Sheets that contain tin: layer spacing and mean nearest-neighbour distance

The table holds 15 sheets that contain tin with their layer spacing and mean nearest-neighbour distance, all calculated with SevenNet-0+D3(BJ) using SevenNet 0.13.0.

| crystal | form | layer spacing (Å) | mean nearest-neighbour distance (Å) |
|---|---|---|---|
| BaSnF4 | 2 layers | 10.8570 | 2.3456 |
| HgSnSe2 | 2 layers | 7.9481 | 2.6991 |
| GeSn2Se6 | 3 layers | 6.1880 | 2.6119 |
| Sn2SeS3 | 2 layers | 5.9127 | 2.5987 |
| ZrSnSe3S | 2 layers | 5.8847 | 2.6464 |
| Sn3Se2S4 | 2 layers | 5.8599 | 2.6052 |
| SnS2 | parallel, S over a deeper S | 5.8449 | 2.5807 |
| Hf2SnS6 | 2 layers | 5.7559 | 2.5471 |
| ZrSnS4 | 4 layers | 5.6690 | 2.5734 |
| PtSn2S6 | 2 layers | 5.4226 | 2.4691 |
| PtSnSe2S2 | 2 layers | 5.3420 | 2.4808 |
| Pt2Sn3S10 | 2 layers | 5.3119 | 2.4690 |
| Sn3PbO4 | 2 layers | 4.8408 | 2.2314 |
| ZnSn7O8 | 2 layers | 4.6807 | 2.1655 |
| MgSn3O4 | 2 layers | 4.6346 | 2.0959 |

Of all rows, HgSnSe2 shows the largest mean nearest-neighbour distance, at 2.6991 Å. The smallest mean nearest-neighbour distance belongs to MgSn3O4, at 2.0959 Å. As a rough rule, a larger layer spacing comes with a larger mean nearest-neighbour distance in these crystals. One exception is BaSnF4: its layer spacing is larger than that of SnS2 (10.8570 Å against 5.8449 Å), yet its mean nearest-neighbour distance is smaller (2.3456 Å against 2.5807 Å).